Calculated c-axis lattice thermal conductivity at 300 K, shear modulus and minimum direct gap of crystals of four elements

The table lists the c-axis lattice thermal conductivity at 300 K, shear modulus and minimum direct gap of 8 crystals of four elements, calculated with PBEsol in VASP. Only the mean atomic mass is taken from the formula. The calculations do not supply it.

| crystal | structure | c-axis lattice thermal conductivity at 300 K (W/(m K)) | shear modulus (GPa) | minimum direct gap (eV) | mean atomic mass (u) |
|---|---|---|---|---|---|
| CdAg2SiTe4 | I-42m | 1.18 | 15.16 | 0.223 | 108.3 |
| Al6SbAs3P2 | P3m1 | 11.87 | 37.48 | 0.417 | 47.5 |
| CdPb2Te2S | P-3m1 | 1.02 | 21.27 | 0.641 | 135.7 |
| Mg2Zn2CdTe5 | I-4m2 | 3.71 | 15.77 | 1.333 | 93.0 |
| Mg2Zn2CdSe5 | I-4m2 | 4.31 | 19.04 | 1.359 | 68.7 |
| YScAlN3 | P3m1 | 7.63 | 122.73 | 1.393 | 33.8 |
| ScAlIn2N4 | R3m | 4.93 | 118.20 | 1.644 | 44.7 |
| Al2GaBN4 | I-4 | 65.42 | 144.50 | 2.990 | 23.8 |

Where the c-axis lattice thermal conductivity at 300 K is higher, the mean atomic mass tends to be lower. Al6SbAs3P2 and YScAlN3 go against it. Although the c-axis lattice thermal conductivity at 300 K of Al6SbAs3P2 (11.87 W/(m K)) is higher than that of YScAlN3 (7.63 W/(m K)), its mean atomic mass (47.5 u) is higher than the 33.8 u of YScAlN3. The highest c-axis lattice thermal conductivity at 300 K belongs to Al2GaBN4, at 65.42 W/(m K), and the lowest c-axis lattice thermal conductivity at 300 K to CdPb2Te2S, at 1.02 W/(m K).